**The density, mean nearest-neighbour distance, band gap and lattice parameter c of crystals of space group I4/m that contain oxygen**

For 10 crystals of space group I4/m that contain oxygen, the table shows the density, mean nearest-neighbour distance, band gap and lattice parameter c. These were obtained from LDA calculations in Quantum ESPRESSO.

\begin{tabular}{lrrrr}
\hline
crystal & density (g/cm³) & mean nearest-neighbour distance (Å) & band gap (eV) & c (Å) \\
\hline
Sr2ZrHfS2O4 & 5.8 & 2.307 & 2.558 & 10.00 \\
Ba2ZrPbO6 & 7.6 & 2.215 & 2.429 & 8.43 \\
Sr2ZrHfO6 & 6.8 & 2.156 & 3.962 & 8.24 \\
Ba2CaWO6 & 7.0 & 2.110 & 2.962 & 8.32 \\
Sr2RuSnO6 & 6.6 & 2.087 & 0.000 & 8.05 \\
Sr2RuPbO6 & 7.3 & 2.087 & 0.000 & 8.37 \\
Sr2HfTiO6 & 6.7 & 2.076 & 2.840 & 7.99 \\
Sr2TiPtO6 & 7.4 & 2.054 & 1.070 & 7.82 \\
Sr2MgWO6 & 6.7 & 2.050 & 3.085 & 7.89 \\
Ca2TiPtO6 & 6.3 & 2.013 & 0.976 & 7.74 \\
\hline
\end{tabular}

Crystals with a larger lattice parameter c mostly have a larger mean nearest-neighbour distance as well. There are exceptions. Compare Sr2RuPbO6 with Sr2ZrHfO6. The lattice parameter c is larger for Sr2RuPbO6 (8.37 Å) than for Sr2ZrHfO6 (8.24 Å). Still, the mean nearest-neighbour distance of Sr2RuPbO6 is smaller, at 2.087 Å against 2.156 Å. The 3 crystals that contain zirconium have a mean lattice parameter c of 8.89 Å. For the others, the mean is 8.03 Å. At the top of the range in lattice parameter c stands Sr2ZrHfS2O4, with 10.00 Å. At the bottom stands Ca2TiPtO6, with 7.74 Å.

Whether each crystal can be made is not settled by such calculations. Some of them exist only on paper.